Electron affinity, minimum direct gap and ionisation energy of films with (110) faces

For 6 films with (110) faces, the electron affinity, minimum direct gap and ionisation energy were computed at the PBE+D3(BJ) level in VASP and are listed here. Structure relaxation had been done in advance, with r2SCAN.

```
crystal        crystal structure    film  electron affinity (eV)  minimum direct gap (eV)  ionisation energy (eV)
Sr2SeS(110)               P4/mmm   6.2 Å                     1.9                     2.64                    4.56
NaLiSiH6(110)              F-43m   5.0 Å                     2.7                     2.34                    4.96
H4BrN(110)                 P-43m   8.4 Å                     1.8                     3.67                    5.50
CuPN2(110)                 I-42d   7.7 Å                     4.2                     1.62                    5.61
AlP(110)             zinc blende  13.5 Å                     4.6                     1.43                    5.68
Li2SiO3(110)              Cmc2_1  13.7 Å                     2.3                     4.65                    6.77
```

There was a general trend in the table for the minimum direct gap to be smaller when the electron affinity was larger. The trend did not hold for Li2SiO3(110) and Sr2SeS(110): Li2SiO3(110) had the larger electron affinity (2.3 eV, against 1.9 eV for Sr2SeS(110)), but its minimum direct gap, 4.65 eV, was larger than that of Sr2SeS(110), 2.64 eV.